For 17 crystals that contain sulfur, the mean nearest-neighbour distance and Poisson's ratio were calculated with MACE-MPA-0 using MACE 0.3.16, and the results are collected in the table below.

```
crystal               mean nearest-neighbour distance (Å)  Poisson's ratio
Ti2NiS4 (C2/m)                                       2.39            0.265
Li2S (antifluorite)                                  2.48            0.177
PdS (P4_2/mmc)                                       2.36            0.396
NiPdH4S2O10 (P-1)                                    1.38            0.261
Zn2Cd4Se5S (P3m1)                                    2.57            0.341
Zn4Hg4Se3S5 (Cm)                                     2.44            0.337
Lu2CdS4 (spinel)                                     2.61            0.350
Ni4P3S5 (R3)                                         2.19            0.259
MgAgAsS3 (Cc)                                        2.38            0.326
Zn6Cd6TeSe2S9 (P31m)                                 2.44            0.333
Hf3Bi2S3 (P-62m)                                     2.65            0.301
MgZn2Hg2S5 (Imm2)                                    2.42            0.334
MgGeS3 (R-3)                                         2.42            0.345
NaLi2Ga3Se3S3 (P31m)                                 2.58            0.307
Zn3HgSe2S2 (Cm)                                      2.43            0.324
AlInCu2S4 (P-3m1)                                    2.23            0.388
Lu2Se2S (P-6m2)                                      2.73            0.347
```

The Poisson's ratio and the mean nearest-neighbour distance do not appear to be related in any clear way for these crystals.